### Mean nearest-neighbour distance, elastic constant C12 and elastic constant C33 of crystals of four elements

Calculations with PBE in the unnamed plane-wave code gave the mean nearest-neighbour distance, elastic constant C12 and elastic constant C33 of 9 crystals of four elements shown in the table. The column for mean atomic mass is computed from the formula alone.

| crystal | structure | mean nearest-neighbour distance (Å) | C12 (GPa) | mean atomic mass (u) | C33 (GPa) |
|---|---|---|---|---|---|
| Li2TaAsO6 | R3 | 1.8959 | 50.39 | 36.57 | 303.45 |
| TiNbAlC | P6_3mc | 2.3224 | 85.95 | 44.94 | 272.40 |
| ZrNbCN | P3m1 | 2.2476 | 155.19 | 52.54 | 545.08 |
| AlGa2As2N | P3m1 | 2.2221 | 72.11 | 55.05 | 177.90 |
| TiAu2MoO6 | P4/mmm | 2.0679 | 126.17 | 63.38 | 267.11 |
| Al2Ga2SbAs3 | R3m | 2.5049 | 35.95 | 67.49 | 120.99 |
| ZnSnSeS | P3m1 | 2.5239 | 27.52 | 73.78 | 10.46 |
| GaInBiP | R3m | 2.5380 | 30.71 | 106.12 | 88.56 |
| TaAu3Se3S | R3m | 2.4732 | 18.93 | 130.10 | 50.70 |

Of all entries, ZrNbCN has the highest elastic constant C12, at 155.19 GPa, and TaAu3Se3S the lowest, at 18.93 GPa. Crystals with a higher elastic constant C33 tend to have a higher elastic constant C12. The tendency does not hold for Li2TaAsO6 compared with TiAu2MoO6. Although Li2TaAsO6 has the higher elastic constant C33 (303.45 GPa, against 267.11 GPa for TiAu2MoO6), its elastic constant C12 of 50.39 GPa is lower than the 126.17 GPa of TiAu2MoO6.